For 10 crystals of space group Cmmm, the table gives the formation energy, volume per atom and shear modulus, all calculated in VASP 6.6.1 at the PBEsol level.

| crystal | formation energy (eV/atom) | volume per atom (Å³) | shear modulus (GPa) |
|---|---|---|---|
| ZrHf3N4 | -1.982 | 11.44 | 163.6 |
| Zr3HfN4 | -1.977 | 11.69 | 161.6 |
| Y3TiN4 | -1.800 | 12.85 | 141.3 |
| Sc3InN4 | -1.497 | 11.55 | 136.6 |
| GeSnO4 | -1.736 | 10.79 | 105.4 |
| Al3CuRu2 | -0.595 | 13.05 | 103.1 |
| Al4RuMo | -0.340 | 14.41 | 46.7 |
| Ca4ZnCdN4 | -0.713 | 16.27 | 46.5 |
| TiNb | 0.030 | 16.87 | 37.8 |
| Al3Ga | 0.009 | 16.38 | 21.3 |

The shear modulus and the formation energy mostly move in opposite directions, so a higher shear modulus usually means a lower formation energy. Not every pair fits. The shear modulus of Sc3InN4 is higher than that of GeSnO4 (136.6 GPa against 105.4 GPa), and still the formation energy of Sc3InN4 is higher (-1.497 eV/atom against -1.736 eV/atom).